**Calculated longitudinal speed of sound and shear modulus for crystals that contain antimony**

Listed here are 13 crystals that contain antimony together with their longitudinal speed of sound and shear modulus, which were obtained from PET-OMat-S calculations in UPET 0.3.1.

| crystal | structure | longitudinal speed of sound (km/s) | shear modulus (GPa) |
|---|---|---|---|
| K6NbSbSe8 | R3 | 2.694 | 7 |
| In2B2SbP3 | Fmm2 | 4.524 | 21 |
| In3Sb2P | Imm2 | 3.741 | 22 |
| SrHfSb2Te2 | P4mm | 3.206 | 22 |
| Ga2InSb3 | I-4m2 | 3.623 | 23 |
| AlGaInSb3 | Pmm2 | 3.824 | 23 |
| AlGaInSb3 | P6_3mc | 3.849 | 23 |
| Ga4In4Bi3SbAs4 | R3m | 3.489 | 23 |
| KV2SbO8 | R-3 | 3.994 | 25 |
| Al2Ga2SbAs3 | Cm | 4.886 | 36 |
| Al8SbAs7 | Pmm2 | 5.590 | 38 |
| Y2Pt2BiSb | R3m | 3.948 | 47 |
| Zr4Co4Sb3As | P-43m | 5.547 | 81 |

The lowest longitudinal speed of sound is found for K6NbSbSe8 (2.694 km/s), the highest longitudinal speed of sound for Al8SbAs7 (5.590 km/s). Moving to entries with a higher shear modulus, one usually finds that the longitudinal speed of sound is higher as well. This does not hold for Ga2InSb3 compared with In2B2SbP3. With a higher shear modulus, 23 GPa versus 21 GPa, Ga2InSb3 nonetheless has a lower longitudinal speed of sound, 3.623 km/s versus 4.524 km/s. The 4 crystals that contain arsenic have a mean longitudinal speed of sound of 4.878 km/s, compared with 3.711 km/s for the rest.